Results for crystals that contain gallium: density, volume per atom, band gap and effective hole mass

For each of 9 crystals that contain gallium, the table gives density, volume per atom, band gap and effective hole mass. Values are results of PBE calculations carried out with GPAW.

| crystal | density (g/cm³) | volume per atom (Å³) | band gap (eV) | hole mass (mₑ) |
|---|---|---|---|---|
| Lu2AlGaO6 (R3) | 8.08 | 11.158 | 3.9 | 2.586 |
| GaTlTeSe (P4/mbm) | 6.66 | 29.968 | 0.6 | 0.608 |
| YScGaN3 (P3m1) | 5.70 | 11.928 | 0.9 | 0.630 |
| GaTlTeS (Pm) | 5.59 | 32.196 | 0.3 | 0.886 |
| Al2GaN3 (I4/mmm) | 5.10 | 8.985 | 2.4 | 0.754 |
| GaAgSeS (Pc) | 4.99 | 24.010 | 0.4 | 0.208 |
| GaAlN2 (R3m) | 4.53 | 11.442 | 2.4 | 0.476 |
| Al5Ga3As8 (P3m1) | 4.13 | 23.729 | 0.8 | 0.179 |
| Al2GaAs2P (Cm) | 3.70 | 22.780 | 1.5 | 0.216 |

At the upper end of the band gap range is Lu2AlGaO6 with 3.9 eV. At the lower end is GaTlTeS with 0.3 eV. In general, the volume per atom is smaller where the band gap is larger. The relation is a tendency, not a rule.

A counterexample is Lu2AlGaO6 against Al2GaN3: its band gap is larger (3.9 eV against 2.4 eV), but its volume per atom of 11.158 Å³ is larger than the 8.985 Å³ of Al2GaN3. Splitting the table by whether the crystals contain aluminium gives mean band gaps of 2.2 eV for those 5 crystals and 0.6 eV for the others.